Below are the ionisation energy and band gap of 9 films that contain lead. The calculations used PBE0@PBE as implemented in GPAW 26.7.0. The geometries used here come from earlier relaxations with PBEsol.

| crystal | crystal structure | film | ionisation energy (eV) | band gap (eV) |
|---|---|---|---|---|
| Pb4TeSe2S(100) | C2/m | 7.1 Å | 5.83 | 1.39 |
| Pb3TeSe2(110) | I4/mmm | 9.3 Å | 4.95 | 1.66 |
| Pb5Te2Se3(100) | C2/m | 12.7 Å | 5.38 | 1.95 |
| Pb3Te2Se(110) | I4/mmm | 6.3 Å | 4.93 | 2.04 |
| Pb3SeS2(110) | I4/mmm | 11.9 Å | 4.99 | 2.17 |
| Ba2PbO4(001) | I4/mmm | 13.3 Å | 5.51 | 3.38 |
| WPbO4(001) | I4_1/a | 14.9 Å | 8.23 | 5.05 |
| PbF2(010) | Pnma | 7.7 Å | 8.05 | 6.44 |
| Ca2PbF6(10-10) | P-3m1 | 6.8 Å | 8.29 | 6.80 |

- Compared pair by pair, the crystal whose ionisation energy is higher usually has the larger band gap too.
- Pb4TeSe2S(100) and Pb3Te2Se(110) go against this tendency. Pb4TeSe2S(100) has the higher ionisation energy (5.83 eV against 4.93 eV), yet its band gap is smaller: 1.39 eV against 2.04 eV.
- Averaged over the 5 crystals that contain selenium, the band gap is 1.84 eV. For the rest it is 5.42 eV.
- The band gap ranges from 1.39 eV for Pb4TeSe2S(100) to 6.80 eV for Ca2PbF6(10-10).